### Ionisation energy, electron affinity and band gap of films that contain sulfur

This table holds ionisation energy, electron affinity and band gap for 15 films that contain sulfur. The calculations used r2SCAN+rVV10 as implemented in VASP 6.6.1. The structures were relaxed beforehand with PBEsol.

```
crystal         crystal structure                     film  ionisation energy (eV)  electron affinity (eV)  band gap (eV)
Cu2SnS3(010)                   Cc                   11.4 Å                     5.1                    4.81          0.275
Cd2SeS(110)                P4/mmm                   11.1 Å                     5.4                    4.89          0.474
Pb4TeSe2S(100)             I4/mmm                   12.3 Å                     4.4                    3.47          0.899
Pb4Se3S(110)               P4/mmm                    9.1 Å                     4.5                    3.56          0.927
AgBiS2(11-20)                R-3m                    8.0 Å                     4.8                    3.82          1.007
SnPbTeS(11-20)                R3m                    8.6 Å                     4.7                    3.63          1.024
V2SO4(010)                      –   12 Å, S at the surface                     7.0                    5.67          1.296
Sc2S3(010)                   C2/m                   21.9 Å                     5.7                    4.30          1.371
CdHgS2(11-20)                P3m1                    8.3 Å                     6.1                    4.46          1.690
BaSrSn2S4(010)                  –  12 Å, Sr at the surface                     4.2                    2.15          2.046
BaHfS3(11-20)                P3m1                    8.9 Å                     4.4                    2.39          2.050
BaSnS2(010)                     –  12 Å, Ba at the surface                     3.9                    1.78          2.107
KBiS2(11-20)                 R-3m                    8.2 Å                     4.6                    2.29          2.309
HfSO(001)                   P2_13                   11.3 Å                     5.3                    2.82          2.476
Mg4CdS5(100)                I-4m2                    6.0 Å                     6.2                    3.15          3.084
```

Mg4CdS5(100) has the largest band gap, at 3.084 eV. Cu2SnS3(010) has the smallest band gap, at 0.275 eV. Where the electron affinity is larger, the band gap is usually smaller. Compare CdHgS2(11-20) and Pb4TeSe2S(100). CdHgS2(11-20) has a larger electron affinity (4.46 eV, against 3.47 eV for Pb4TeSe2S(100)), but a larger band gap (1.690 eV, against 0.899 eV). The mean band gap is 0.767 eV for the 3 crystals that contain selenium and 1.728 eV for the rest.